# Table of ionisation energy and minimum direct gap for films that contain potassium

Calculated values of ionisation energy and minimum direct gap for 6 films that contain potassium follow. Method: PBEsol, program: GPAW.

| crystal | crystal structure | film | ionisation energy (eV) | minimum direct gap (eV) |
|---|---|---|---|---|
| KClO3(010) | – | 8 Å, O at the surface | 6.633 | 5.02 |
| KGaF4(100) | I-4m2 | 11.2 Å | 8.540 | 4.91 |
| KCl(110) | – | 9 Å, K at the surface | 5.856 | 4.46 |
| KCSN(010) | – | 13 Å, S at the surface | 5.959 | 4.14 |
| CsK3Tl2Br6(11-20) | – | 7 Å, Tl at the surface | 5.690 | 3.39 |
| KH(110) | rock salt | 4.0 Å | 3.488 | 2.84 |

The ionisation energy ranges from 3.488 eV for KH(110) to 8.540 eV for KGaF4(100). The minimum direct gap and the ionisation energy tend to increase together across the table. The trend breaks for KClO3(010) and KGaF4(100). Although the minimum direct gap of KClO3(010) is larger, at 5.02 eV against 4.91 eV, its ionisation energy of 6.633 eV is lower than the 8.540 eV of KGaF4(100).